# Calculated formation energy, elastic constant C11 and Poisson's ratio of crystals of space group P3m1

This table collects the formation energy, elastic constant C11 and Poisson's ratio of 6 crystals of space group P3m1. The values come from PET-MAD-S 1.6 calculations carried out in UPET. Mean atomic mass is determined by the formula and was not calculated.

```
crystal     mean atomic mass (u)  formation energy (eV/atom)  C11 (GPa)  Poisson's ratio
Al5In3Sb8                  90.84                       -0.23       84.9           0.2830
In3As2P                    87.55                       -0.37       98.9           0.3092
Cd2HgTe2S                 118.78                       -0.47       64.0           0.3567
LiCuBrCl                   46.46                       -1.19       54.0           0.3806
Cd5Hg3SeS7                 91.70                       -0.59       77.4           0.3870
MgCu3Se2S2                 54.63                       -0.54       98.8           0.3904
```

No crystal in the table exceeds the Poisson's ratio of MgCu3Se2S2, which is 0.3904. None falls below that of Al5In3Sb8, which is 0.2830. The formation energy and the Poisson's ratio broadly move in opposite directions across the table. The trend does not hold for MgCu3Se2S2 against LiCuBrCl. Although MgCu3Se2S2 has a higher formation energy, -0.54 eV/atom compared with -1.19 eV/atom, its Poisson's ratio of 0.3904 is higher than the 0.3806 of LiCuBrCl. Crystals that contain sulfur, 3 in number, show a mean Poisson's ratio of 0.3780, while the others show 0.3243.